On the density and lattice parameter a of crystals of space group Fm-3m

Collected below are the density and lattice parameter a of 10 crystals of space group Fm-3m, obtained from MEAM calculations carried out with LAMMPS 22 Jul 2025. Unlike the other columns, the mean atomic mass requires no calculation, since it is fixed by the formula.

| crystal | mean atomic mass (u) | density (g/cm³) | a (Å) |
|---|---|---|---|
| Nb3Fe | 84 | 8.63 | 6.36 |
| Cr3Fe | 53 | 7.39 | 5.75 |
| FeNi3 | 58 | 8.54 | 5.65 |
| FeCo3 | 58 | 8.56 | 5.65 |
| Co7Ni | 59 | 8.87 | 7.07 |
| CrFe3 | 55 | 7.73 | 5.74 |
| LiMg3 | 20 | 1.50 | 7.06 |
| Fe3Ni | 57 | 8.05 | 5.71 |
| CrNi3 | 57 | 8.53 | 5.62 |
| Li3Mg | 11 | 0.92 | 6.88 |

Across these crystals, mean atomic mass and lattice parameter a appear to vary independently of one another. Of the crystals listed, 6 contain iron. Their mean lattice parameter a is 5.81 Å, against 6.66 Å for the remainder. Despite an almost equal lattice parameter a, 7.07 Å for Co7Ni and 7.06 Å for LiMg3, the two crystals show a distinctly different mean atomic mass: 59 u and 20 u, respectively.